# Outward shift of the neighbours, defect formation energy and maximum shift of a host atom of tellurium vacancies

The table lists the outward shift of the neighbours, defect formation energy and maximum shift of a host atom of 9 tellurium vacancies. The values were calculated with PET-OMat-S+D3(BJ) in UPET 0.3.1.

| crystal | crystal structure | defect | mean outward shift of neighbours (Å) | defect formation energy (eV) | max. shift of a host atom (Å) |
|---|---|---|---|---|---|
| ZnTe | P6_3mc | Te vacancy (site 2 of 2), cell of 31 atoms | −0.164 | 3.15 | 1.067 |
| BiSbTe3 | R3m | Te vacancy (next to 3 Sb), cell of 34 atoms | 0.004 | 1.53 | 0.163 |
| NaSbTe2 | R-3m | Te vacancy, cell of 27 atoms | −0.117 | 2.00 | 0.429 |
| Ga2TeSe | P-6m2 | Te vacancy, cell of 31 atoms | −0.407 | 2.12 | 0.425 |
| Mo4Te3S5 | P3m1 | Te vacancy (site 1 of 3), cell of 35 atoms | 0.004 | 2.10 | 0.029 |
| GeSnBi4Te4Se4 | – | Te vacancy (site 4 of 4), sheet, cell of 27 atoms | −0.209 | 1.87 | 0.450 |
| MoTeS | P-3m1 | Te vacancy (site 1 of 2), cell of 35 atoms | −0.083 | 2.42 | 0.091 |
| Sb2Te3 | R-3m | Te vacancy (3-fold site), −1% biaxial strain in the (0001) plane, cell of 34 atoms | −0.151 | 1.13 | 0.170 |
| HgZnTe2 | R3m | Te vacancy (next to 3 Hg and 1 Zn), +2.4% biaxial strain in the (0001) plane, cell of 27 atoms | −0.488 | 1.67 | 0.855 |

The lowest defect formation energy is found for the Te vacancy in Sb2Te3, with 1.13 eV. The highest is found for the Te vacancy in ZnTe, with 3.15 eV. No clear link between the maximum shift of a host atom and the defect formation energy appears in these data.

All defects here are neutral, and their energies refer to atoms exchanged with the pure elements.